### Band gaps of crystals of space group I4/mmm that contain oxygen

We calculated the band gaps of 9 crystals of space group I4/mmm that contain oxygen with SCAN. The calculations were run in VASP. The results are in the table. The relaxation of the structures was done beforehand, with PBE. We did not calculate the mean atomic mass. It comes directly from the formula of each crystal.

```
crystal   mean atomic mass (u)  band gap (eV)
Ca3Zr2O7                  34.6            3.6
Sr2VO4                    41.5            0.0
Sr2CrO4                   41.6            0.0
Zr2N2O                    45.3            2.0
Sr3Zr2O7                  46.4            3.7
Zr2HfO6                   50.8            3.9
Ba3Zr2O7                  58.9            3.6
Ta2O5                     63.1            2.0
Bi2SO2                    96.4            1.0
```

The band gap does not tell us much about the mean atomic mass in this table. There is no clear pattern. Of the crystals in the table, 5 contain zirconium. On average, their band gap is 3.4 eV. For the remaining ones it is 0.8 eV. In the series Ca3Zr2O7 3.6 eV, Sr3Zr2O7 3.7 eV, Ba3Zr2O7 3.6 eV, one element moves down its group. The band gap does not change in one direction only.